## Computed lattice parameter a, density and density of states near the Fermi level of crystals of space group P6_3/mmc that contain tin

This page collects the lattice parameter a, density and density of states near the Fermi level of 8 crystals of space group P6_3/mmc that contain tin, as calculated with PBEsol in SIESTA 5.4.2.

```json
[
  {"crystal": "ScAuSn", "a (Å)": 4.7000, "density (g/cm³)": 9.9, "DOS within 0.2 eV of the Fermi level (states/eV per atom)": 0.83},
  {"crystal": "Ni2Sn", "a (Å)": 4.2313, "density (g/cm³)": 9.7, "DOS within 0.2 eV of the Fermi level (states/eV per atom)": 0.62},
  {"crystal": "Nb2SnC", "a (Å)": 3.2361, "density (g/cm³)": 8.4, "DOS within 0.2 eV of the Fermi level (states/eV per atom)": 0.44},
  {"crystal": "Zr2SnC", "a (Å)": 3.3471, "density (g/cm³)": 7.3, "DOS within 0.2 eV of the Fermi level (states/eV per atom)": 0.39},
  {"crystal": "Mg2Sn", "a (Å)": 5.0327, "density (g/cm³)": 4.1, "DOS within 0.2 eV of the Fermi level (states/eV per atom)": 0.34},
  {"crystal": "Li2Sn", "a (Å)": 4.7162, "density (g/cm³)": 4.0, "DOS within 0.2 eV of the Fermi level (states/eV per atom)": 0.29},
  {"crystal": "TaSnS2", "a (Å)": 3.2912, "density (g/cm³)": 7.4, "DOS within 0.2 eV of the Fermi level (states/eV per atom)": 0.29},
  {"crystal": "Sn", "a (Å)": 4.6388, "density (g/cm³)": 5.6, "DOS within 0.2 eV of the Fermi level (states/eV per atom)": 0.04}
]
```

Broadly speaking, crystals whose density of states near the Fermi level is higher mostly have a higher density too. Comparing Mg2Sn and TaSnS2 shows an exception. The density of states near the Fermi level is higher for Mg2Sn (0.34 states/eV per atom) than for TaSnS2 (0.29 states/eV per atom). The density, however, is lower for Mg2Sn (4.1 g/cm³) than for TaSnS2 (7.4 g/cm³). Of all the entries, ScAuSn comes out with the highest density of states near the Fermi level (0.83 states/eV per atom) and Sn with the lowest density of states near the Fermi level (0.04 states/eV per atom).